Below are ionisation energy and electron affinity of 15 single layers, calculated with PBE using VASP 6.6.1.

```
crystal      ionisation energy (eV)  electron affinity (eV)
ZrPb3S8                         6.6                   6.538
CoNiBr4                         6.1                   5.690
Bi2Sb2TeSe5                     5.7                   5.041
GeBrN                           6.4                   4.950
ScTeCl                          7.0                   4.903
GeBiSbS4                        5.9                   4.888
BiAsTe2Se                       5.0                   4.486
SnBi2Te4                        5.2                   4.401
ZnHgI4                          6.3                   4.307
BAs                             4.9                   4.156
PtTe2                           4.8                   4.028
In2TeSe                         5.2                   3.827
Si3C5                           4.9                   3.452
GeSnO2                          5.2                   2.544
AlN                             5.3                   2.414
```

Where the electron affinity is larger, the ionisation energy is mostly higher as well. BAs and AlN go against this: BAs has the larger electron affinity (4.156 eV vs 2.414 eV), yet its ionisation energy is lower (4.9 eV vs 5.3 eV).